**Table of volume per atom and density for crystals that contain sulfur**

For 13 crystals that contain sulfur we calculated volume per atom and density with PET-MAD-S 1.6, using UPET, and collected the results in the table. The mean atomic mass is not a result of the calculations. It follows directly from the formula.

```
crystal               mean atomic mass (u)  volume per atom (Å³)  density (g/cm³)
WSO6 (P42_12)                           39                  13.5            4.788
TlNi2S2 (I4/mmm)                        77                  18.2            7.031
Mg3SeS2 (P-3m1)                         36                  18.6            3.216
MgZn3S4 (I-42m)                         44                  20.3            3.562
Zn5Se2S3 (R3m)                          58                  20.8            4.634
Ti2P4S (P-6m2)                          36                  21.9            2.732
AlAuSeS (I2_12_12_1)                    84                  22.3            6.224
HfTiSn2S8 (C2/m)                        60                  22.7            4.394
SnS2 (Fd-3m)                            61                  23.6            4.291
Cd6TeS5 (Cm)                            80                  26.8            4.971
Ba3Zr2S7 (I4/mmm)                       68                  26.9            4.212
Mg2TeS (P3m1)                           52                  27.8            3.112
Cd4Te3S (P-43m)                        108                  32.6            5.506
```

Crystals with a higher mean atomic mass mostly have a higher density as well. The tendency does not hold for Ba3Zr2S7 and WSO6. The mean atomic mass of Ba3Zr2S7 is higher, at 68 u against 39 u, but its density is lower: 4.212 g/cm³ against 4.788 g/cm³. The lower density of Ba3Zr2S7 comes from its larger volume per atom: 26.9 Å³ for Ba3Zr2S7 and 13.5 Å³ for WSO6. This outweighs the heavier atoms of Ba3Zr2S7.